This table covers 7 arsenic-doped crystals that contain silicon. Its columns hold the density of states near the Fermi level and substitution energy, which we obtain from r2SCAN+rVV10 calculations in the unnamed plane-wave code.

```
crystal,crystal structure,defect,DOS within 0.4 eV of the Fermi level (states/eV per atom),substitution energy (eV)
LaNi2SiSn,I4mm,"As-doped, cell of 25 atoms",0.7,-0.506
Cr3Si,Pm-3n,"As-doped, cell of 32 atoms",0.7,0.910
Ta2Si,I4/mcm,"As-doped, cell of 24 atoms",0.5,0.875
HfNi2Si2,I4/mmm,"As-doped, cell of 45 atoms",0.5,0.583
AlCo2Si2,P-3m1,"As-doped, cell of 45 atoms",0.3,1.020
MnCo2Si,Heusler,"As-doped, cell of 32 atoms",0.3,1.081
CoSi2,fluorite,"As-doped, cell of 24 atoms",0.2,2.678
```

We find the highest substitution energy for As-doped CoSi2, at 2.678 eV, and the lowest substitution energy for As-doped LaNi2SiSn, at -0.506 eV. The substitution energy and the density of states near the Fermi level mostly move in opposite directions in this table. As-doped Cr3Si and As-doped HfNi2Si2 break the tendency. The substitution energy is higher for As-doped Cr3Si (0.910 eV, against 0.583 eV), while the density of states near the Fermi level is higher for As-doped Cr3Si (0.7 states/eV per atom, against 0.5 states/eV per atom). If we take the 3 crystals that contain cobalt, their substitution energy averages 1.593 eV. The rest average 0.466 eV. We treat the defects as neutral and take the pure elements as the source and sink of exchanged atoms.